We calculated the Fermi velocity, lattice parameter a and density of states near the Fermi level of 6 crystals of space group R-3m that contain calcium with PBEsol, using the unnamed plane-wave code, and list them in the table. Only the mean atomic mass is not a calculated result. It is obtained from the formula.

```
crystal,mean Fermi velocity (×10⁵ m/s),mean atomic mass (u),a (Å),DOS within 0.2 eV of the Fermi level (states/eV per atom)
SrCa,2.795,63.85,4.0259,1.28
CaGe2,4.567,61.78,3.9493,0.18
CaGa2,6.795,59.84,3.7304,0.50
CaSi2,4.099,32.08,3.8097,0.25
Ca2N,4.594,31.39,3.5574,0.30
BaCaO2,1.736,52.35,4.0297,0.36
```

Crystals with a higher Fermi velocity tend to have a smaller lattice parameter a. Not every pair fits, however. Compared with CaSi2, CaGe2 has the higher Fermi velocity, 4.567 ×10⁵ m/s against 4.099 ×10⁵ m/s, and still its lattice parameter a of 3.9493 Å is larger than the 3.8097 Å of CaSi2.